### Volume per atom, density and formation energy across crystals that contain niobium

We ran r2SCAN calculations in the unnamed code on 9 crystals that contain niobium, and the table shows the resulting volume per atom, density and formation energy. The mean atomic mass is not a result of the calculations but follows directly from the chemical formula.

| crystal | structure | mean atomic mass (u) | volume per atom (Å³) | density (g/cm³) | formation energy (eV/atom) |
|---|---|---|---|---|---|
| SrNbAl2O6 | I-42m | 33.05 | 10.0 | 5.5 | -2.909 |
| ScNbC2 | R-3m | 40.47 | 11.8 | 5.7 | -0.814 |
| Ta2Nb5VN8 | P3m1 | 61.84 | 12.8 | 8.1 | -0.913 |
| Ta2NbP3 | P-3m1 | 91.29 | 16.1 | 9.4 | -0.563 |
| NbPd | P4/nmm | 99.66 | 16.5 | 10.0 | -0.300 |
| Nb3Al | Pm-3n | 76.43 | 17.4 | 7.3 | -0.226 |
| NbSe | NiAs type | 85.94 | 17.8 | 8.0 | -0.665 |
| NbTeS | R3m | 84.19 | 24.2 | 5.8 | -0.864 |
| NbGaBr6 | R-3 | 80.26 | 31.7 | 4.2 | -1.023 |

Crystals with a higher formation energy mostly have a higher density as well, although the trend is not strict. The tendency does not hold for ScNbC2 and Ta2Nb5VN8. Although the formation energy of ScNbC2 is higher (-0.814 eV/atom against -0.913 eV/atom), its density is lower than that of Ta2Nb5VN8 (5.7 g/cm³ against 8.1 g/cm³). NbPd shows the highest density in this set, 10.0 g/cm³, and NbGaBr6 the lowest, 4.2 g/cm³.